### Calculated minimum direct gaps of crystals that contain arsenic

Below are the minimum direct gaps of 7 crystals that contain arsenic, obtained from LDA calculations in GPAW. The crystal structures had been relaxed beforehand with PBE. The mean atomic mass requires no calculation, since the formula alone fixes it.

| crystal | structure | minimum direct gap (eV) | mean atomic mass (u) |
|---|---|---|---|
| CdAs2O6 | P-31m | 2.06 | 39.8 |
| Ga6AsN5 | P31m | 0.86 | 46.9 |
| Al2SbAs | P-4m2 | 0.97 | 62.7 |
| In2AsPO8 | C2 | 2.33 | 38.6 |
| Al3InAs2P2 | Pm | 1.07 | 50.9 |
| Li3InMo2As2O14 | P-1 | 2.82 | 31.9 |
| Al3SbAsP | P3m1 | 0.47 | 51.4 |

The smallest minimum direct gap, 0.47 eV, belongs to Al3SbAsP, and the largest, 2.82 eV, to Li3InMo2As2O14. Crystals with a larger minimum direct gap tend to have a lower mean atomic mass. Compared with Ga6AsN5, Al2SbAs has a larger minimum direct gap (0.97 eV against 0.86 eV) but a higher mean atomic mass (62.7 u against 46.9 u), contrary to the trend. Of the crystals listed, 3 contain oxygen. Their minimum direct gap averages 2.40 eV, that of the others 0.84 eV. Some of the crystals considered exist only on paper, and calculations of this kind cannot show whether all of them can be made.